## The effective hole mass and effective electron mass of crystals that contain germanium from calculation

The table lists the effective hole mass and effective electron mass of 8 crystals that contain germanium, calculated with GLLB-SC in GPAW 26.7.0. The geometries were taken from an earlier relaxation with LDA. Values of the mean atomic mass were taken from the formula of each crystal rather than from the calculations.

```
crystal,hole mass (mₑ),mean atomic mass (u),electron mass (mₑ)
Ge3TeSeS (P3m1),0.083,76,0.2
Si2Ge3Sn (Imm2),0.126,65,0.3
Zn4SiGe3N8 (P1),0.591,39,0.2
SrLi2GeS4 (I-42m),0.829,38,0.5
Ge2SiN4 (P2_1/m),1.736,33,0.3
ZrPtGe (half-Heusler),0.374,120,0.9
Si2GeN4 (P2_1/m),1.246,26,0.4
HfPtGe (half-Heusler),0.321,149,0.9
```

The calculations placed Ge2SiN4 at the top of the range in effective hole mass, with 1.736 mₑ, and Ge3TeSeS at the bottom, with 0.083 mₑ. The effective hole mass tended to fall as the mean atomic mass rose.

Against this tendency, the mean atomic mass of ZrPtGe (120 u) exceeded that of Si2Ge3Sn (65 u), while the effective hole mass of ZrPtGe, at 0.374 mₑ, was larger than that of Si2Ge3Sn, at 0.126 mₑ. The 3 crystals that contain nitrogen had a mean effective hole mass of 1.191 mₑ, compared with 0.347 mₑ for the others.